Calculation setup: PBE+D3(BJ), code unnamed. The table gives density, minimum direct gap and volume per atom for 13 crystals that contain calcium.

| crystal | structure | density (g/cm³) | minimum direct gap (eV) | volume per atom (Å³) |
|---|---|---|---|---|
| CaMg2HgO4 | R3m | 6.27 | 1.457 | 11.70 |
| CaHBr | P4/nmm | 3.53 | 3.863 | 18.96 |
| CaBiS2F | P4/nmm | 5.21 | 0.800 | 21.17 |
| CaMgCl4 | C2/m | 2.30 | 5.064 | 24.85 |
| CaSe2 | I4/mmm | 4.35 | 0.405 | 25.17 |
| CaCdCl4 | P2/m | 3.10 | 3.796 | 26.28 |
| CaCl2 | R-3m | 2.25 | 5.564 | 27.26 |
| Ca2BrCl3 | P3m1 | 2.58 | 5.296 | 28.58 |
| CaCdBr4 | P2/m | 4.29 | 3.025 | 30.43 |
| CaPTe3 | R-3 | 4.77 | 1.417 | 31.58 |
| CaAsTe3 | R-3 | 5.06 | 0.862 | 32.65 |
| CaCdI4 | P2/m | 4.89 | 2.372 | 37.34 |
| CaPb3I8 | P-3m1 | 5.62 | 2.777 | 41.31 |

Minimum direct gap ranges from 0.405 eV for CaSe2 to 5.564 eV for CaCl2. In most cases, the crystal with the larger minimum direct gap has the lower density. CaPb3I8 and CaSe2 do not fit the tendency. The minimum direct gap of CaPb3I8 is larger (2.777 eV against 0.405 eV), while its density is higher (5.62 g/cm³ against 4.35 g/cm³). Minimum direct gap decreases steadily down the group: CaCdCl4 3.796 eV, CaCdBr4 3.025 eV, CaCdI4 2.372 eV. 4 of the crystals contain chlorine. Their mean minimum direct gap is 4.930 eV, compared with 1.886 eV for the rest.